Computed formation energy, density of states near the Fermi level and lattice parameter a for crystals of space group P-6m2 that contain nitrogen

We calculated the formation energy, density of states near the Fermi level and lattice parameter a of 8 crystals of space group P-6m2 that contain nitrogen. The method was PBEsol. The calculations ran in ABINIT 10.8.3.

```
crystal	formation energy (eV/atom)	DOS within 0.2 eV of the Fermi level (states/eV per atom)	a (Å)
Nb5C2N3	-0.94	0.438	2.973
Zr2TaSbN4	-1.03	0.387	3.111
Zr5C2N3	-1.03	0.512	3.162
Nb3MoN4	-1.10	0.276	2.945
Ti2CN	-1.27	0.352	3.523
Zr2CN	-1.33	0.228	3.216
TaNb3N4	-1.34	0.193	2.955
Hf2CN	-1.36	0.220	3.173
```

No crystal in the table has a density of states near the Fermi level above that of Zr5C2N3, which is 0.512 states/eV per atom. No crystal has one below that of TaNb3N4, which is 0.193 states/eV per atom. Crystals with a higher density of states near the Fermi level mostly have a higher formation energy as well. Compare Zr5C2N3 with Nb5C2N3. Zr5C2N3 has a density of states near the Fermi level of 0.512 states/eV per atom, Nb5C2N3 one of 0.438 states/eV per atom. Still, Zr5C2N3 has a lower formation energy, with −1.03 eV/atom against −0.94 eV/atom. The series Ti2CN 0.352 states/eV per atom, Zr2CN 0.228 states/eV per atom, Hf2CN 0.220 states/eV per atom replaces one element by the next one down the group. Each step lowers the density of states near the Fermi level.